## A table of formation energy, density and mean nearest-neighbour distance for crystals that contain ruthenium

For 13 crystals that contain ruthenium, the formation energy, density and mean nearest-neighbour distance were computed with LDA in GPAW, and the results appear in the table. The average atomic mass came from the formula alone, not from the calculations. The calculations left open whether all of these crystals could be made. A few existed only as predictions on paper.

| crystal | structure | formation energy (eV/atom) | mean atomic mass (u) | density (g/cm³) | mean nearest-neighbour distance (Å) |
|---|---|---|---|---|---|
| TiRu | CsCl type | −0.7458 | 74 | 9.0 | 2.62 |
| Fe6RuOsC8 | R3 | 0.4561 | 45 | 8.7 | 1.87 |
| AlCuRu | half-Heusler | 0.2361 | 64 | 7.4 | 2.41 |
| Ta2NiRuSi2 | R-3m | −0.1378 | 96 | 10.1 | 2.46 |
| Ga2Ru | Fddd | −0.4524 | 80 | 9.8 | 2.53 |
| TaRuN | P4/nmm | −0.8258 | 99 | 14.2 | 2.09 |
| Ru2SiGe | Heusler | −0.4579 | 76 | 9.9 | 2.55 |
| RuW3 | Cu3Au type | 0.2537 | 163 | 18.2 | 2.76 |
| SrCaRu4P4 | Cmmm | −0.9692 | 66 | 6.8 | 2.47 |
| RuMo | CsCl type | 0.3691 | 99 | 11.5 | 2.64 |
| TaRuGe | P-6m2 | −0.3843 | 118 | 13.3 | 2.57 |
| TaAlCoRu | P4mm | −0.5072 | 92 | 11.5 | 2.57 |
| CoPtRu2Si8 | P2/m | −0.4302 | 57 | 6.6 | 2.34 |

The density ranged from 6.6 g/cm³ for CoPtRu2Si8 to 18.2 g/cm³ for RuW3. Broadly, the crystals with the higher mean atomic masses were also those with the higher densities. One exception was SrCaRu4P4 compared with Fe6RuOsC8. Its mean atomic mass was higher, at 66 u versus 45 u, but its density, at 6.8 g/cm³, was lower than the 8.7 g/cm³ of Fe6RuOsC8. The lower density of SrCaRu4P4 came entirely from how much room its atoms took up: 16.08 Å³ per atom, while Fe6RuOsC8 needed only 8.58 Å³. That outweighed the heavier atoms of SrCaRu4P4, because density is mean atomic mass divided by volume per atom.